**Minimum optical phonon frequency, elastic constant C12 and longitudinal speed of sound of crystals of space group P3m1**

For 12 crystals of space group P3m1, the minimum optical phonon frequency, elastic constant C12 and longitudinal speed of sound were calculated with PET-OMat-S. The program used was UPET 0.3.1. The table below shows the results.

\begin{tabular}{lrrr}
\hline
crystal & min. optical phonon at Γ (cm⁻¹) & C12 (GPa) & longitudinal speed of sound (km/s) \\
\hline
Al2InBi3 & 21.5 & 24 & 3.1 \\
Sr2SbCl & 63.5 & 15 & 3.1 \\
SiGe2Pb3 & 33.8 & 25 & 3.3 \\
AlIn2Sb2N & 25.8 & 39 & 3.5 \\
Fe2NCl & 117.5 & 91 & 4.8 \\
GaIn5P6 & 35.3 & 42 & 4.8 \\
Mg5HgS6 & 28.9 & 46 & 5.1 \\
ZnSnN2 & 95.1 & 93 & 5.8 \\
Ta3Nb5C8 & 31.9 & 178 & 6.4 \\
TaNb2CN2 & 129.0 & 168 & 7.5 \\
NbSi2C3 & 125.2 & 101 & 8.7 \\
TiV2MoN4 & 141.4 & 145 & 9.6 \\
\hline
\end{tabular}

The highest minimum optical phonon frequency in the table belongs to TiV2MoN4 (141.4 cm⁻¹), and the lowest to Al2InBi3 (21.5 cm⁻¹). When the crystals are compared by longitudinal speed of sound, those with a higher longitudinal speed of sound mostly also have a higher minimum optical phonon frequency. The tendency does not hold for Mg5HgS6 and Sr2SbCl. For Mg5HgS6, the longitudinal speed of sound is 5.1 km/s and the minimum optical phonon frequency is 28.9 cm⁻¹. For Sr2SbCl, they are 3.1 km/s and 63.5 cm⁻¹. So Mg5HgS6 has the higher longitudinal speed of sound but the lower minimum optical phonon frequency. Ta3Nb5C8 and Fe2NCl break the tendency too. The longitudinal speed of sound of Ta3Nb5C8 is higher, at 6.4 km/s compared with 4.8 km/s for Fe2NCl, but its minimum optical phonon frequency is lower, at 31.9 cm⁻¹ compared with 117.5 cm⁻¹. Split the table in two groups. The 3 crystals that contain indium have a mean minimum optical phonon frequency of 27.5 cm⁻¹, and all others have a mean of 85.1 cm⁻¹.